# Table of electron affinity and minimum direct gap, films with (11-20) faces

This table holds calculated electron affinity and minimum direct gap for 13 films with (11-20) faces. The calculations used LDA as implemented in CP2K. Structures: relaxed with PBEsol before these calculations.

```
crystal            crystal structure             film  electron affinity (eV)  minimum direct gap (eV)
AlInO3(11-20)                    R3c            5.2 Å                   5.239                      1.5
Al4InSb5(11-20)                  R3m            8.8 Å                   4.262                      1.2
MgCdSeS(11-20)                   R3m            8.3 Å                   4.162                      2.0
Si2Ge3Sn(11-20)                 P3m1  4.1 Å, H-capped                   2.829                      2.1
CdHg2S3(11-20)                  P3m1            6.2 Å                   4.653                      1.1
Al3AsP2(11-20)                  P3m1            9.8 Å                   4.813                      1.0
AlIn2Sb2As(11-20)               P3m1            6.6 Å                   4.762                      0.4
YAlN2(11-20)                    R-3m            8.0 Å                   2.678                      1.0
GeSn2Te2Se(11-20)               P3m1            4.3 Å                   4.110                      0.9
ScGaN2(11-20)                   R-3m            9.3 Å                   3.220                      1.2
SiGe2Sn(11-20)                  P3m1  8.2 Å, H-capped                   3.190                      1.6
NaSnN(11-20)                  P6_3mc            8.3 Å                   3.015                      0.6
GaInSb2(11-20)                   R3m           11.2 Å                   4.188                      0.5
```

Si2Ge3Sn(11-20) has the largest minimum direct gap in the table (2.1 eV), and AlIn2Sb2As(11-20) has the smallest minimum direct gap (0.4 eV). The electron affinity and the minimum direct gap show no consistent connection here. Of the listed crystals, 3 contain antimony. Their mean minimum direct gap is 0.7 eV, against 1.3 eV for the remainder.